For 8 crystals of two elements, the volume per atom and band gap given here were computed with N12-SX, using VASP. Unlike the other columns, the mean atomic mass comes from the formula alone and not from the calculations.

```
crystal    structure  volume per atom (Å³)  mean atomic mass (u)  band gap (eV)
Si3N4         P6_3/m                  10.3                    20           6.08
PbSe     zinc blende                  40.2                   143           1.15
TiTa       CsCl type                  17.7                   114           0.00
ZnTe       rock salt                  22.9                    96           0.00
TaP          WC type                  15.7                   106           0.00
AlTe       rock salt                  23.7                    77           0.00
BiTe       rock salt                  33.1                   168           0.00
InTe       rock salt                  29.5                   121           0.00
```

Sorting the table by mean atomic mass shows the volume per atom changing in the same direction in most cases, if not in all. Among the crystals that break the pattern are TiTa and AlTe, where a higher mean atomic mass for TiTa (114 u against 77 u) goes with a smaller volume per atom (17.7 Å³ against 23.7 Å³).